Using CP2K at the LDA level, we obtain the Fermi velocity and density of states near the Fermi level of 11 crystals that contain silicon, listed in the table. Before these calculations, we relax the crystal structures with PBEsol.

| crystal | structure | mean Fermi velocity (×10⁵ m/s) | DOS within 0.2 eV of the Fermi level (states/eV per atom) |
|---|---|---|---|
| Cu3Si | Fm-3m | 11.150 | 0.22 |
| Si3C | R3m | 8.079 | 0.22 |
| CoSi2 | fluorite | 7.482 | 0.34 |
| NiSi2 | fluorite | 6.857 | 0.29 |
| TiMoSi2 | Imm2 | 4.621 | 0.42 |
| Ni3Si | Fm-3m | 4.620 | 0.65 |
| MnCdCoSi | P4mm | 4.149 | 0.40 |
| TiMoSi2 | P-6m2 | 4.136 | 0.51 |
| Mn2CdSi | P4/mmm | 3.432 | 0.62 |
| Fe3Si | Fm-3m | 2.922 | 0.69 |
| CrCo2Si | Heusler | 1.190 | 2.58 |

Crystals with a higher Fermi velocity mostly have a lower density of states near the Fermi level. Ni3Si departs from this tendency. Its Fermi velocity is higher than that of TiMoSi2 (P-6m2) (4.620 ×10⁵ m/s against 4.136 ×10⁵ m/s), but its density of states near the Fermi level is higher (0.65 states/eV per atom against 0.51 states/eV per atom).